The following data cover 7 films with (101) faces that contain nickel. For each crystal they give the mean nearest-neighbour distance, density of states near the Fermi level, maximum atomic spin moment and work function, calculated with PBE in VASP.

```
crystal         crystal structure                     film  mean nearest-neighbour distance (Å)  DOS within 0.2 eV of the Fermi level (states/eV per atom)  max. spin moment of an atom (μB)  work function (eV)
KNi2S2(101)                I4/mmm                    7.3 Å                                 2.39                                                      0.921                               0.6                 4.2
Ni2Pd(101)                 I4/mmm                    5.2 Å                                 2.46                                                      1.864                               0.8                 4.7
Ni2Pd3Pt5(101)                  –  11 Å, Ni at the surface                                 2.68                                                      1.832                               0.9                 5.3
FeNi2Ru(101)                    –   8 Å, Ru at the surface                                 2.51                                                      1.152                               2.7                 5.2
FeNi(101)                  P4/mmm                    6.2 Å                                 2.48                                                      0.928                               2.8                 4.8
FeNi2Pt(101)                    –   8 Å, Pt at the surface                                 2.50                                                      0.948                               2.8                 5.2
MnFeNi2(101)                    –   8 Å, Mn at the surface                                 2.48                                                      0.886                               3.5                 4.6
```

Across the table, the mean nearest-neighbour distance is largest for Ni2Pd3Pt5(101) and smallest for KNi2S2(101). The two values are 2.68 Å and 2.39 Å. Where the mean nearest-neighbour distance is larger, the work function is usually larger as well. The trend does not hold for MnFeNi2(101) relative to Ni2Pd(101). The mean nearest-neighbour distance is larger for MnFeNi2(101) (2.48 Å) than for Ni2Pd(101) (2.46 Å). The work function of MnFeNi2(101) (4.6 eV) is nonetheless smaller than that of Ni2Pd(101) (4.7 eV).